The values of distance to the site's neighbours and change in volume per atom in the table come from PBEsol calculations in SIESTA 5.4.2 on 10 point defects in crystals that contain magnesium.

```
crystal,crystal structure,defect,mean distance to neighbours (Å),change in volume (%)
Mg2Si,antifluorite,"P-doped, cell of 24 atoms",2.78,-0.95
MgPbSeS,Cm,"25% Cl, −1.6% biaxial strain in the (11-20) plane",2.91,0.46
Mg3FeS8,R-3,12.5% N,1.72,-6.61
Mg4CdO5,I-4m2,20% N,2.12,2.41
Mg2Ge,antifluorite,"P-doped, cell of 24 atoms",2.78,-0.95
LiMgP,P-62m,11.1% Te,2.87,4.43
Mg2AsCl,P3m1,"25% Se, −1.2% biaxial strain in the (0001) plane",2.52,2.02
MgF2,rutile,"25% O, −2.4% biaxial strain in the (001) plane",2.02,1.40
MgHg4Te5,I-4m2,20% Sb,2.80,-1.17
MgO,rock salt,12.5% Bi,2.38,15.35
```

MgO with 12.5% Bi shows the largest change in volume per atom in the table (15.35 %), while Mg3FeS8 with 12.5% N shows the smallest (−6.61 %). Across the table, the distance to the site's neighbours gives no clear guide to the change in volume per atom.